# Calculated Poisson's ratio and minimum optical phonon frequency of crystals of four elements

We ran PET-OMAD-S calculations in UPET on 16 crystals of four elements and collected their Poisson's ratio and minimum optical phonon frequency in the table below.

| crystal | structure | Poisson's ratio | min. optical phonon at Γ (cm⁻¹) |
|---|---|---|---|
| Zr2MoC2N | P3m1 | 0.2583 | 127.5 |
| LiYZnP2 | Pmmm | 0.2701 | 73.2 |
| TiTa2NbSi4 | Pmm2 | 0.3206 | 59.4 |
| AlCdPS | R3m | 0.3181 | 67.1 |
| Zr2AlWN4 | Cm | 0.3091 | 124.2 |
| TiTa2W2C5 | C2/m | 0.2817 | 74.0 |
| SnPb3Se2S2 | Pmmm | 0.3003 | -68.6 |
| Cd6HgTe6Se | Cm | 0.3548 | 20.6 |
| ScGa3In2N6 | P3m1 | 0.3121 | 52.3 |
| ZrTiMo2Si8 | Pm | 0.2978 | 108.1 |
| VWCN | R3m | 0.2964 | 209.3 |
| YAl2GaN4 | I4/mmm | 0.3652 | -218.4 |
| Al6GaBN8 | P-42m | 0.2522 | 188.7 |
| LiCSN | R3m | 0.3008 | 103.4 |
| MgZnSeS | R3m | 0.3334 | 54.4 |
| Nb2WMoSi8 | Cmm2 | 0.2062 | 120.9 |

Where the Poisson's ratio is higher, the minimum optical phonon frequency is usually lower. An exception to watch for is Zr2AlWN4. Its Poisson's ratio of 0.3091 is above the 0.2701 of LiYZnP2, and still its minimum optical phonon frequency (124.2 cm⁻¹) is higher than that of LiYZnP2 (73.2 cm⁻¹). For the 3 entries that contain molybdenum, the mean Poisson's ratio comes to 0.2541. For all other entries it is 0.3088. A negative number in this phonon table stands for an imaginary frequency. When one appears, the structure is not stable in this form.